### Calculated maximum atomic spin moments of crystals of three elements

Using PBEsol as implemented in CP2K, we computed the maximum atomic spin moments of 15 crystals of three elements. The table below summarizes these values. The calculations start from structures that had already been relaxed with r2SCAN. The column for mean atomic mass is derived from each formula and does not depend on the calculations.

| crystal | mean atomic mass (u) | max. spin moment of an atom (μB) |
|---|---|---|
| Al2Ni3Pt3 (Fmmm) | 101.9 | 0.404 |
| LaNi2Pd3 (Cmmm) | 95.9 | 0.000 |
| LaNi4Pd (Cmmm) | 80.0 | 0.322 |
| Mn3PtN (P-4m2) | 74.8 | 3.542 |
| In2Os2O7 (Fd-3m) | 65.6 | 1.547 |
| GaNi9Ge2 (P-3m1) | 61.9 | 0.077 |
| LiFeSb (P4/nmm) | 61.5 | 2.638 |
| Rb3Mo2Cl9 (P6_3/mmc) | 54.8 | 0.000 |
| Sc2Os2O7 (Fd-3m) | 52.9 | 1.435 |
| Rb3Cr2Cl9 (P6_3/mmc) | 48.5 | 3.087 |
| K2IrF6 (P-3m1) | 42.7 | 0.732 |
| Sr2MnO4 (I4/mmm) | 42.0 | 2.649 |
| V4GaS8 (F-43m) | 40.8 | 1.475 |
| Ca3Ru2O7 (I4/mmm) | 36.2 | 0.000 |
| MgNi2O4 (spinel) | 29.4 | 0.790 |

The mean maximum atomic spin moment is 0.319 μB among the 5 crystals that contain nickel and 1.710 μB among the rest. The mean atomic mass does not follow the maximum atomic spin moment in any evident way across this set.